### Crystals that contain manganese: volume per atom and net spin moment per atom

Given below are volume per atom and net spin moment per atom of 10 crystals that contain manganese, as calculated with PBE+U using VASP 6.6.1. The mean atomic mass is given by the chemical formula alone and was not calculated.

| crystal | volume per atom (Å³) | net moment per atom (μB) | mean atomic mass (u) |
|---|---|---|---|
| Mn3FeO7 (R-3) | 11.6 | 0.455 | 30.24 |
| Mn2OF3 (Imma) | 12.5 | 1.500 | 30.48 |
| Ca4Mn9O17 (C2) | 12.4 | 1.233 | 30.89 |
| VMn5Ni2O12 (C2/m) | 10.3 | 1.200 | 31.75 |
| MnFeCoO4 (C2/c) | 11.1 | 0.857 | 33.39 |
| Mn2W2O7 (C2/m) | 13.9 | 0.000 | 53.60 |
| Ba4Mn3WO12 (Im-3m) | 13.3 | 0.550 | 54.50 |
| BaLuMn2O5 (P4/nmm) | 13.3 | 0.000 | 55.80 |
| MgMnSe2 (P-4m2) | 27.0 | 0.000 | 59.30 |
| NbMnBi3O9 (P2_1) | 13.5 | 0.214 | 65.63 |

- A tendency is seen: as the volume per atom rises, the net spin moment per atom mostly falls.
- The trend is not followed by Mn2OF3 and MnFeCoO4. The volume per atom of Mn2OF3 is larger (12.5 Å³, against 11.1 Å³ for MnFeCoO4), while the net spin moment per atom of Mn2OF3, at 1.500 μB, is larger than the 0.857 μB of MnFeCoO4.
- The largest volume per atom is found for MgMnSe2 (27.0 Å³), the smallest for VMn5Ni2O12 (10.3 Å³).